Point defects in crystals that contain zinc: calculated defect formation energy and gap between filled and empty levels

Below are 14 point defects in crystals that contain zinc. Their defect formation energy and gap between filled and empty levels come from r2SCAN calculations carried out in the unnamed code.

```
crystal     crystal structure                                                       defect  defect formation energy (eV)  gap between filled and empty levels (eV)
MgZnSn2O6                  R3                                 Zn vacancy, cell of 39 atoms                         7.056                                      0.05
MgZn4O5                   R3m                    O vacancy (site 1 of 5), cell of 29 atoms                         4.708                                      1.26
Zn3CdO4                  P3m1                    O vacancy (site 2 of 4), cell of 31 atoms                         4.293                                      0.46
Zn5Se2S3                  R3m                    S vacancy (site 1 of 3), cell of 29 atoms                         4.018                                      2.08
Zn4SeS3                 P-43m                                 Se vacancy, cell of 31 atoms                         3.943                                      2.44
MgZn2Cd3O6               P3m1                    O vacancy (site 3 of 6), cell of 35 atoms                         3.614                                      0.10
Zn2CdO3                Cmc2_1                            Cd interstitial, cell of 25 atoms                         3.356                                      0.45
ZnCd4Te4Se              I-4m2  Te-on-Cd antisite (next to 2 Se and 2 Te), cell of 30 atoms                         2.906                                      0.34
ZnN6                       C2                            Ag interstitial, cell of 29 atoms                         2.829                                      0.59
NaZnAs                 P4/nmm                            Zn interstitial, cell of 25 atoms                         2.596                                      0.00
ZnHg2TeS2                Imm2                            Zn interstitial, cell of 31 atoms                         1.072                                      0.31
ScZn3GaO6                 R3m            Ga-on-Zn antisite (site 3 of 3), cell of 33 atoms                         0.318                                      0.00
Zn2CdS3                 I-4m2                             O interstitial, cell of 31 atoms                         0.103                                      1.97
Mg2ZnHgO4                Amm2                          Zn-on-Hg antisite, cell of 32 atoms                        −2.905                                      1.27
```

Of all entries, the Zn vacancy in MgZnSn2O6 has the highest defect formation energy (7.056 eV) and the Zn-on-Hg antisite in Mg2ZnHgO4 has the lowest (−2.905 eV). In this table, the defect formation energy and the gap between filled and empty levels show no clear relation. Each defect energy is for a neutral defect, with the pure elements as the source and sink of atoms.